For this part of the report we calculated the work function, surface energy and density of states near the Fermi level of 17 films with (001) faces that contain silicon using PBEsol in GPAW, and the results are collected in the table.

| crystal | crystal structure | film | work function (eV) | surface energy (J/m²) | DOS within 0.2 eV of the Fermi level (states/eV per atom) |
|---|---|---|---|---|---|
| ZrTiSiGe(001) | P2_1/m | 13.6 Å | 2.89 | 2.68 | 0.70 |
| LiAlSi(001) | P4/nmm | 19.9 Å | 3.13 | 0.41 | 0.17 |
| Ti2SiGe3(001) | P2/c | 4.3 Å | 3.94 | 1.67 | 0.73 |
| Nb2VSi6(001) | C222 | 6.5 Å | 4.02 | 2.42 | 0.96 |
| TiNiSi(001) | Pnma | 7.0 Å | 4.03 | 2.87 | 1.03 |
| HfSi(001) | Pnma | 10.4 Å | 4.09 | 2.58 | 0.63 |
| ZrSi2(001) | Cmcm | 5.5 Å | 4.34 | 1.86 | 0.48 |
| V3Si4As2(001) | C222 | 19.3 Å | 4.36 | 2.02 | 0.52 |
| TiSi(001) | Pnma | 5.0 Å | 4.36 | 2.63 | 1.22 |
| NbW2Si6(001) | Fmmm | 13.7 Å | 4.44 | 2.54 | 0.49 |
| CoReSi2(001) | P2_1 | 9.3 Å | 4.47 | 2.74 | 0.76 |
| WSiGe(001) | Cmcm | 9.2 Å | 4.49 | 2.19 | 0.62 |
| CoNiSiGe(001) | P2_1/m | 17.5 Å | 4.56 | 1.96 | 0.45 |
| NiPdSi2(001) | P2_1 | 9.3 Å | 4.58 | 0.83 | 0.34 |
| Fe2Si(001) | I4/mmm | 8.8 Å | 4.68 | 3.12 | 1.01 |
| Co2Si(001) | Pnma | 13.9 Å | 4.74 | 2.61 | 0.98 |
| W3Si4Ge2(001) | C2/m | 4.5 Å | 4.82 | 2.29 | 0.50 |

When we compare the density of states near the Fermi level with the surface energy, we see that a higher density of states near the Fermi level usually comes with a higher surface energy. Ti2SiGe3(001) and NbW2Si6(001) depart from this pattern. The density of states near the Fermi level is higher for Ti2SiGe3(001) (0.73 states/eV per atom) than for NbW2Si6(001) (0.49 states/eV per atom), yet the surface energy of Ti2SiGe3(001), at 1.67 J/m², is lower than the 2.54 J/m² found for NbW2Si6(001).

Nb2VSi6(001) and ZrTiSiGe(001) also break the pattern: Nb2VSi6(001) has the higher density of states near the Fermi level (0.96 states/eV per atom against 0.70 states/eV per atom), yet its surface energy of 2.42 J/m² is lower than the 2.68 J/m² of ZrTiSiGe(001). The surface energy ranges from 0.41 J/m² for LiAlSi(001) up to 3.12 J/m² for Fe2Si(001).